The minimum direct gaps of crystals that contain strontium

The following table gives calculated values for 10 crystals that contain strontium: the minimum direct gaps, obtained with HSEsol in VASP. Before these calculations, the structures had been relaxed with r2SCAN. The mean atomic mass is simply worked out from the formula, not obtained from the calculations.

\begin{tabular}{lrr}
\hline
crystal & mean atomic mass (u) & minimum direct gap (eV) \\
\hline
BaSrSn2Se6 (Imm2) & 94 & 0.2 \\
SrCaSn2Se6 (Imm2) & 84 & 0.4 \\
Sr3SeO2 (P-3m1) & 62 & 2.7 \\
Sr3SiO (Pm-3m) & 61 & 0.2 \\
BaSrHfTiO6 (F-43m) & 55 & 3.9 \\
SrTi2PbO6 (P4/mmm) & 49 & 3.3 \\
SrTi2PbO6 (Pmm2) & 49 & 3.5 \\
Sr2CrN3 (P-1) & 45 & 2.0 \\
BaSrTi2O6 (Cm) & 42 & 3.7 \\
SrO2 (Cmcm) & 40 & 4.7 \\
\hline
\end{tabular}

Crystals with a larger minimum direct gap tend to have a lower mean atomic mass, though not without exception. The trend does not hold for BaSrHfTiO6 and Sr2CrN3. Although BaSrHfTiO6 has the larger minimum direct gap, 3.9 eV compared with 2.0 eV, its mean atomic mass of 55 u is higher than that of Sr2CrN3, 45 u. The 7 crystals that contain oxygen have a mean minimum direct gap of 3.1 eV. For the others, the mean is 0.9 eV.